The following table covers 11 crystals that contain manganese. Their density, Poisson's ratio and longitudinal speed of sound are not measured values but results of SevenNet-0 calculations that I carried out with SevenNet.

```json
[
  {"crystal": "Mn5CoSn6", "structure": "Immm", "density (g/cm³)": 7.7, "Poisson's ratio": 0.29, "longitudinal speed of sound (km/s)": 4.16},
  {"crystal": "Mn5In6Co", "structure": "Immm", "density (g/cm³)": 7.3, "Poisson's ratio": 0.31, "longitudinal speed of sound (km/s)": 3.64},
  {"crystal": "MnNiO3", "structure": "R-3", "density (g/cm³)": 5.4, "Poisson's ratio": 0.32, "longitudinal speed of sound (km/s)": 6.50},
  {"crystal": "VMnFe4", "structure": "P6_3mc", "density (g/cm³)": 7.8, "Poisson's ratio": 0.33, "longitudinal speed of sound (km/s)": 5.53},
  {"crystal": "MnCdSe2", "structure": "I4_1/amd", "density (g/cm³)": 6.2, "Poisson's ratio": 0.33, "longitudinal speed of sound (km/s)": 4.32},
  {"crystal": "LiMn2Se4", "structure": "spinel", "density (g/cm³)": 4.8, "Poisson's ratio": 0.34, "longitudinal speed of sound (km/s)": 3.15},
  {"crystal": "Mn2ZnCoF8", "structure": "P2/m", "density (g/cm³)": 4.1, "Poisson's ratio": 0.36, "longitudinal speed of sound (km/s)": 5.47},
  {"crystal": "MnCoNi5Pt", "structure": "Pmmm", "density (g/cm³)": 10.7, "Poisson's ratio": 0.36, "longitudinal speed of sound (km/s)": 5.01},
  {"crystal": "MnCoAs2P2", "structure": "P2/m", "density (g/cm³)": 6.3, "Poisson's ratio": 0.38, "longitudinal speed of sound (km/s)": 6.03},
  {"crystal": "MnAlInCu", "structure": "P4mm", "density (g/cm³)": 7.1, "Poisson's ratio": 0.40, "longitudinal speed of sound (km/s)": 3.94},
  {"crystal": "MnInNi2", "structure": "Pm-3m", "density (g/cm³)": 8.5, "Poisson's ratio": 0.42, "longitudinal speed of sound (km/s)": 4.14}
]
```

Across this set, the Poisson's ratio gives no reliable indication of the density. Among these crystals, the density reaches its maximum of 10.7 g/cm³ for MnCoNi5Pt and its minimum of 4.1 g/cm³ for Mn2ZnCoF8. The mean density is 8.2 g/cm³ for the 3 crystals that contain nickel and 6.4 g/cm³ for the others.